**Films with (010) faces that contain oxygen: ionisation energy, band gap and electron affinity**

The table below lists the ionisation energy, band gap and electron affinity of 9 films with (010) faces that contain oxygen, all calculated with HSE06@PBE in GPAW 26.7.0. The atomic positions and cell shapes come from an earlier relaxation with PBE, a different method from the one used for the values themselves.

| crystal | crystal structure | film | ionisation energy (eV) | band gap (eV) | electron affinity (eV) |
|---|---|---|---|---|---|
| In2O3(010) | Pbcn | 8.4 Å | 7.64 | 1.52 | 6.12 |
| Cd2SnO4(010) | Pbam | 15.2 Å | 7.12 | 1.73 | 5.38 |
| SnSiO4(010) | Cmmm | 6.5 Å | 8.87 | 3.17 | 5.69 |
| MgZn2O3(010) | Imm2 | 14.7 Å | 7.62 | 3.24 | 4.38 |
| Zr2SO3(010) | – | 10 Å, S at the surface | 7.62 | 3.60 | 4.01 |
| MgZnO2(010) | Pmc2_1 | 5.7 Å | 7.85 | 4.06 | 3.79 |
| SiGeO4(010) | P2_12_12 | 7.0 Å | 8.54 | 4.55 | 4.00 |
| ZrHf3O8(010) | Cmmm | 10.4 Å | 8.21 | 4.63 | 3.58 |
| LaBO3(010) | P2_1/m | 7.7 Å | 7.44 | 6.10 | 1.35 |

Crystals with a larger electron affinity tend to have a smaller band gap. Compare SnSiO4(010) and Cd2SnO4(010): the electron affinity is larger for SnSiO4(010) (5.69 eV, against 5.38 eV), while the band gap is larger (3.17 eV, against 1.73 eV). The band gap ranges from 1.52 eV for In2O3(010) up to 6.10 eV for LaBO3(010).